## Calculated band gaps of crystals of space group P-42_1m

Below are the band gaps of 6 crystals of space group P-42_1m, obtained from LDA calculations in GPAW. All structures were first relaxed with PBE and then used for these calculations. The mean atomic mass requires no calculation, since the formula alone fixes it.

```
crystal       mean atomic mass (u)  band gap (eV)
SiGeO4                        27.5            2.5
TiGeO4                        30.7            1.3
AlGaWO6                       41.8            1.2
GeSnO4                        42.6            0.5
HfGeO4                        52.5            2.1
Mg2Zn2TeSe2S                  62.1            1.5
```

The smallest band gap, 0.5 eV, belongs to GeSnO4, and the largest, 2.5 eV, to SiGeO4. Between the mean atomic mass and the band gap of these crystals there is no clear connection.